## Net spin moment per atom and degree of spin polarisation near the Fermi level of crystals of three elements from calculation

Using FLEUR MaX-R8.1, we computed the net spin moment per atom and degree of spin polarisation near the Fermi level of 18 crystals of three elements at the LDA (VWN) level. The results are listed in the table. The structures entering the calculations were taken from an earlier relaxation with PBE. The mean atomic mass is included for reference and is fixed by the formula, independent of the calculations.

```
crystal            mean atomic mass (u)  net moment per atom (μB)  degree of spin polarisation (%)
Fe4Co3Ni (Cmmm)                    57.4                     2.091                            71.50
Fe4Co3Ni (Im-3m)                   57.4                     2.083                            72.16
MnFeNi2 (Pmmm)                     57.0                     1.805                            27.07
Mn2FeCo (F-43m)                    56.2                     1.669                            53.06
Mn4Zn3Au (P4/mmm)                  76.6                     1.667                            33.72
Fe3RhN (Pm-3m)                     56.9                     1.625                            19.65
GdV2Ge2 (I4/mmm)                   80.9                     1.408                             1.78
GdHf2Ge2 (I4/mmm)                 131.9                     1.400                             7.25
MnCo2Ge (Heusler)                  61.4                     1.250                            89.10
MnNi2Ge (Heusler)                  61.2                     0.956                            24.84
FeNi6Pt (Pmm2)                     75.4                     0.864                            70.85
LaMnCu (Imma)                      85.8                     0.846                            47.19
FeNiGe (P6_3/mmc)                  62.4                     0.722                            53.87
CrMoN2 (P4/mmm)                    44.0                     0.503                            13.65
LuFe2B2 (I4/mmm)                   61.7                     0.503                            27.79
MgFe2B2 (I4/mmm)                   31.5                     0.433                            52.98
TmLuIn2 (Heusler)                 143.4                     0.286                            79.91
InNi6Sn (P4/mmm)                   73.2                     0.044                            15.76
```

Across the crystals listed, the net spin moment per atom gives no reliable indication of the degree of spin polarisation near the Fermi level. The degree of spin polarisation near the Fermi level ranges from 1.78 % for GdV2Ge2 to 89.10 % for MnCo2Ge. The mean degree of spin polarisation near the Fermi level is 71.45 % among the 4 crystals that contain cobalt and 34.02 % among the remaining ones.